Point defects in crystals that contain bromine: substitution energy, change in volume per atom and distance to the site's neighbours

For 15 point defects in crystals that contain bromine, the table gives the substitution energy, change in volume per atom and distance to the site's neighbours. These are calculated values, obtained with PBE in VASP 6.6.1.

```
crystal      crystal structure                      defect  substitution energy (eV)  change in volume (%)  mean distance to neighbours (Å)
Rb3BrCl2                 P-6m2   S-doped, cell of 24 atoms                     3.102                  -0.6                            3.441
InBr                      Cmcm  Te-doped, cell of 24 atoms                     1.660                  -3.7                            3.160
Li2BrCl                 P4/mmm  Pb-doped, cell of 32 atoms                     3.699                  15.6                            3.145
La3GaBr3                 Pm-3m  Cl-doped, cell of 28 atoms                    -0.365                  -0.7                            3.005
K6BrCl5                   P2/m  Sr-doped, cell of 24 atoms                     0.888                   2.9                            3.002
Cu6As2P3Br3                 R3  Pb-doped, cell of 28 atoms                    -0.078                   3.0                            2.972
Ag2BrCl                   Imma  Pb-doped, cell of 32 atoms                    -0.068                   3.2                            2.961
CaMgAsBr                  Pmm2  Te-doped, cell of 32 atoms                     0.061                   0.9                            2.955
Cs2SnI4Br2              I4/mmm  Te-doped, cell of 36 atoms                     2.199                  -0.7                            2.875
SrLi4S2Br2              P4/mmm  Hg-doped, cell of 36 atoms                     2.758                   2.0                            2.706
Li4Br3Cl                 Pm-3m   S-doped, cell of 32 atoms                     2.655                   0.3                            2.668
BeBr2                   P3_121  Au-doped, cell of 27 atoms                     3.150                   3.2                            2.652
Ag4Br3Cl                 Pm-3m  Zn-doped, cell of 32 atoms                     0.296                   1.4                            2.648
YBe2BrN2                 P-6m2  Se-doped, cell of 24 atoms                     0.587                  -1.1                            2.257
Y2CBrN3                   Cmmm   O-doped, cell of 28 atoms                    -2.596                   0.0                            2.256
```

Within this table, the distance to the site's neighbours and the substitution energy look unrelated. Of all entries, S-doped Rb3BrCl2 has the largest distance to the site's neighbours (3.441 Å) and O-doped Y2CBrN3 has the smallest distance to the site's neighbours (2.256 Å).

For the defect energies, the defects are neutral and the reference for exchanged atoms is the pure elements.